**Change in volume per atom and distance to the site's neighbours for a set of scandium-doped crystals**

For 10 scandium-doped crystals, the change in volume per atom and distance to the site's neighbours were calculated with SevenNet-l3i5 using SevenNet and are given below.

```
crystal,crystal structure,defect,change in volume (%),mean distance to neighbours (Å)
ZrHfO4,P-4m2,"Sc-doped, cell of 24 atoms",-1.146,2.106
LuYF6,P2/m,"Sc-doped, cell of 32 atoms",-2.159,2.202
La2O3,Ia-3,"Sc-doped, cell of 40 atoms",-2.384,2.228
HfTaNbC3,P3m1,"Sc-doped, cell of 24 atoms",0.712,2.300
SrTiO3,I4/mcm,"Sc-doped, cell of 40 atoms",-1.460,2.701
BaLaAlS4,P2_1/m,"Sc-doped, cell of 28 atoms",-1.738,2.703
HfTiSi4,C2/m,"Sc-doped, cell of 36 atoms",0.128,2.768
AlPd,CsCl type,"Sc-doped, cell of 32 atoms",1.507,2.813
TiNbCo4,F-43m,"Sc-doped, cell of 24 atoms",0.910,2.848
Ti2CuAg,P4mm,"Sc-doped, cell of 32 atoms",1.300,2.963
```

A larger change in volume per atom is in general accompanied by a larger distance to the site's neighbours. One departure is seen for Sc-doped ZrHfO4, whose change in volume per atom of -1.146 % is larger than the -2.384 % of Sc-doped La2O3, while its distance to the site's neighbours of 2.106 Å is smaller than the 2.228 Å of Sc-doped La2O3. Sc-doped HfTaNbC3 and Sc-doped BaLaAlS4 constitute a further case that runs counter to the tendency. The change in volume per atom is larger for Sc-doped HfTaNbC3, at 0.712 % versus -1.738 %, whereas the distance to the site's neighbours is smaller for Sc-doped HfTaNbC3 (2.300 Å) than for Sc-doped BaLaAlS4 (2.703 Å). The mean change in volume per atom is -1.663 % among the 3 crystals that contain oxygen and 0.094 % among the others. With 1.507 %, the change in volume per atom of Sc-doped AlPd is the largest in the table. That of Sc-doped La2O3, -2.384 %, is the smallest.